### Calculated densities of states near the Fermi level for crystals that contain hafnium

For 18 crystals that contain hafnium, densities of states near the Fermi level were calculated with PBE in FLEUR and are given in the table. The mean atomic mass was not calculated but followed from the formula.

```
crystal      structure  mean atomic mass (u)  DOS within 0.2 eV of the Fermi level (states/eV per atom)
BaHfBiSb           R3m                 161.6                                                      0.242
Hf3CoPd2Ge3       Amm2                 113.9                                                      0.588
Hf4Cr2CN         P-3m1                 105.5                                                      0.614
Hf2PN             R-3m                 100.5                                                      0.228
Hf3TaC4           R-3m                  95.6                                                      0.224
HfTi2             C2/m                  91.4                                                      1.102
Hf3InN4          Pm-3m                  88.3                                                      0.278
HfTiSiGe          Pmm2                  81.8                                                      0.462
ZrHfN2        I4_1/amd                  74.4                                                      0.312
ZrHf2MoC4         C2/m                  74.0                                                      0.359
HfTi2TaSi4        Pmmm                  70.9                                                      0.579
HfTiSi2         Pmn2_1                  70.6                                                      0.279
HfNi2Si2        I4/mmm                  70.4                                                      0.528
HfB2            P6/mmm                  66.7                                                      0.102
HfVN2           P4/mmm                  64.4                                                      0.713
Zr3HfN4           Cmmm                  63.5                                                      0.342
Zr2HfTi2N5      I4/mmm                  52.7                                                      0.412
HfBe5           P6/mmm                  37.3                                                      0.229
```

At the top of the range in density of states near the Fermi level stood HfTi2 with 1.102 states/eV per atom, and at the bottom HfB2 with 0.102 states/eV per atom. No clear relation between density of states near the Fermi level and mean atomic mass was found in this table. The density of states near the Fermi level was almost equal for Hf2PN and HfBe5, at 0.228 states/eV per atom and 0.229 states/eV per atom, while the mean atomic mass differed clearly, at 100.5 u and 37.3 u.